This table contains 6 crystals that contain chlorine together with their electronic permittivity, effective electron mass, birefringence and static permittivity, each calculated with PBE as implemented in VASP.

\begin{tabular}{lrrrrr}
\hline
crystal & structure & electronic relative permittivity & electron mass (mₑ) & birefringence, extraordinary less ordinary index & static relative permittivity \\
\hline
Cs2PdCl6 & Fm-3m & 3.130 & 1.11 & 0.00 & 6.04 \\
CaClF & P4/nmm & 3.019 & 0.71 & -0.03 & 11.83 \\
CsClO4 & F-43m & 2.091 & 0.57 & 0.00 & 5.61 \\
BaClF & P4/nmm & 2.923 & 0.57 & -0.01 & 9.96 \\
LiCl & NiAs type & 2.969 & 0.48 & 0.00 & 12.98 \\
CsCl & CsCl type & 2.740 & 0.36 & 0.00 & 10.02 \\
\hline
\end{tabular}

Among the listed crystals, the effective electron mass is largest for Cs2PdCl6 (1.11 mₑ) and smallest for CsCl (0.36 mₑ). The electronic permittivity tends to increase with the effective electron mass: crystals whose effective electron mass is larger mostly have a higher electronic permittivity. Compared with LiCl, CsClO4 has a larger effective electron mass (0.57 mₑ against 0.48 mₑ) and nevertheless a lower electronic permittivity (2.091 against 2.969).